## Minimum direct gap and ionisation energy of sheets that contain hydrogen, as calculated

Let's start with the table. It holds the minimum direct gap and ionisation energy of 12 sheets that contain hydrogen, all computed with HSE06@PBE in GPAW 26.7.0. One thing to keep in mind is that the structures were relaxed with PBE+D3(BJ) before these calculations were done.

```
crystal           form  minimum direct gap (eV)  ionisation energy (eV)
Mg4H2O5       2 layers                     4.17                     5.0
HC        single layer                     4.36                     5.4
MgZnH4O4      2 layers                     4.55                     5.5
CaCdH4O4      3 layers                     4.41                     5.9
MgH2O2        2 layers                     5.03                     5.9
CaH2O2        2 layers                     5.35                     6.2
AlHO2         2 layers                     6.05                     7.0
LiPH2O2       2 layers                     6.79                     7.4
CaHBr         2 layers                     5.53                     7.5
SrH4O3        2 layers                     5.87                     7.7
ZrP2H2O6  single layer                     6.42                     7.9
H3OF          2 layers                     9.15                    10.7
```

Of all the crystals here, H3OF has the highest ionisation energy, at 10.7 eV, and Mg4H2O5 has the lowest, at 5.0 eV. Roughly speaking, the crystals that have the larger minimum direct gap are also the ones with the higher ionisation energy, though there are exceptions. Not every pair fits. For AlHO2 the minimum direct gap is 6.05 eV and for CaHBr it is 5.53 eV, so AlHO2 is ahead there. Its ionisation energy, however, is lower: 7.0 eV for AlHO2, 7.5 eV for CaHBr. Group the crystals into those that contain magnesium, 3 of them, and the others. The mean ionisation energy is 5.5 eV for the first group and 7.3 eV for the second.